Each row is one of 13 cadmium vacancies in crystals that contain sulfur, and the columns give the defect formation energy, outward shift of the neighbours and maximum shift of a host atom. The numbers are calculated, using r2SCAN as implemented in VASP.

```
crystal,crystal structure,defect,defect formation energy (eV),mean outward shift of neighbours (Å),max. shift of a host atom (Å)
MgCdS2,P3m1,"Cd vacancy, cell of 35 atoms",4.74,-0.1,0.09
Cd5Se2S3,R3m,"Cd vacancy (site 1 of 5), cell of 29 atoms",4.34,-0.1,0.25
Cd6Se5S,Cm,"Cd vacancy (site 4 of 6), cell of 23 atoms",3.96,-0.1,0.12
Cd4Hg2SeS5,P3m1,"Cd vacancy (site 4 of 4), cell of 35 atoms",4.21,-0.1,0.21
Cd5HgS6,P3m1,"Cd vacancy (site 3 of 5), cell of 35 atoms",4.41,-0.1,0.18
ZnCd3S4,P-43m,"Cd vacancy, cell of 31 atoms",4.43,-0.1,0.14
Zn2CdSeS2,I-4m2,"Cd vacancy, cell of 29 atoms",4.10,-0.1,0.14
Cd4Se3S,P3m1,"Cd vacancy (site 3 of 4), cell of 31 atoms",3.78,-0.2,0.26
Be3Cd3SeS5,P3m1,"Cd vacancy (site 2 of 3), cell of 35 atoms",3.59,-0.2,0.26
BeCd3Se2S2,P3m1,"Cd vacancy (next to 4 Se), cell of 31 atoms",3.37,-0.2,0.28
Cd5SeS4,R3m,"Cd vacancy (site 5 of 5), cell of 29 atoms",3.86,-0.2,0.24
ZnCd2SeS2,I-4m2,"Cd vacancy, cell of 29 atoms",3.48,-0.4,0.83
Cd3SeS2,Imm2,"Cd vacancy (next to 2 S and 2 Se), cell of 29 atoms",3.80,-0.5,0.91
```

In general, a higher defect formation energy comes with a larger outward shift of the neighbours in this table, with some exceptions. One pair that breaks the pattern is the Cd vacancy in Cd3SeS2 and the Cd vacancy in BeCd3Se2S2. The defect formation energy of the Cd vacancy in Cd3SeS2 is 3.80 eV and that of the Cd vacancy in BeCd3Se2S2 is 3.37 eV, yet the outward shift of the neighbours of the Cd vacancy in Cd3SeS2, -0.5 Å, is smaller than the -0.2 Å of the Cd vacancy in BeCd3Se2S2.

The 10 crystals that contain selenium have a mean defect formation energy of 3.85 eV. For the rest, the mean is 4.53 eV. Take the Cd vacancy in Cd4Se3S and the Cd vacancy in Cd3SeS2, with defect formation energy values of 3.78 eV and 3.80 eV. Those are nearly the same, but the outward shift of the neighbours comes out as -0.2 Å for the Cd vacancy in Cd4Se3S and -0.5 Å for the Cd vacancy in Cd3SeS2.

The energies refer to neutral defects, where atoms are exchanged with the pure elements.